Below are the volume per atom, electron–phonon coupling constant and Poisson's ratio for 8 crystals that contain tantalum. All values are my own calculations, done with PBEsol in the unnamed code.

| crystal | volume per atom (Å³) | electron–phonon coupling λ | Poisson's ratio |
|---|---|---|---|
| TaMoSi (Fmmm) | 15.0 | 0.8 | 0.294 |
| Ta3NbC4 (P4/mmm) | 11.0 | 0.8 | 0.237 |
| TaW2Ge6 (C222) | 15.2 | 0.5 | 0.236 |
| Ta2GaC (R3m) | 14.0 | 0.4 | 0.250 |
| TaW7 (Pm-3) | 16.2 | 0.3 | 0.318 |
| ZrTaNbSi6 (P2) | 14.9 | 0.2 | 0.186 |
| TaRh3 (Cu3Au type) | 14.2 | 0.2 | 0.258 |
| Ti3Ta3Si4 (Amm2) | 15.1 | 0.2 | 0.236 |

Set side by side, the volumes per atom and electron–phonon coupling constants of these crystals show no clear pattern. For TaW2Ge6 I get a volume per atom of 15.2 Å³ and for Ti3Ta3Si4 one of 15.1 Å³, so nearly the same. Their electron–phonon coupling constants, 0.5 and 0.2, are clearly apart. I get the largest volume per atom for TaW7, at 16.2 Å³, and the smallest volume per atom for Ta3NbC4, at 11.0 Å³.